**Films that contain silicon, with calculated mean nearest-neighbour distance and ionisation energy**

The table below gives mean nearest-neighbour distance and ionisation energy for 8 films that contain silicon, calculated with PBE using Quantum ESPRESSO.

```
crystal            crystal structure    film  mean nearest-neighbour distance (Å)  ionisation energy (eV)
CaAl2Si2(11-20)                P-3m1   8.3 Å                                2.582                    3.93
Zr2Pt2SiGe(11-20)                R3m   4.4 Å                                2.544                    3.90
NbSiC2(11-20)                    R3m   6.4 Å                                1.896                    4.10
Si2P2O(010)                   Cmc2_1  12.7 Å                                1.884                    5.23
TiSiO4(010)                     Cmmm   9.5 Å                                1.833                    7.36
ZrSiO4(001)                   I4_1/a  10.6 Å                                1.742                    7.37
HfSiO4(110)                    F-43m   5.8 Å                                1.693                    7.69
SiO2(0001)                    P3_121   9.2 Å                                1.596                    8.36
```

The ionisation energy ranges from 3.90 eV for Zr2Pt2SiGe(11-20) to 8.36 eV for SiO2(0001). As a rule, the ionisation energy is lower where the mean nearest-neighbour distance is larger. This is a tendency, not a strict law. CaAl2Si2(11-20) and Zr2Pt2SiGe(11-20) go against this tendency. CaAl2Si2(11-20) has the larger mean nearest-neighbour distance of the two (2.582 Å against 2.544 Å), yet its ionisation energy (3.93 eV) is higher than that of Zr2Pt2SiGe(11-20) (3.90 eV).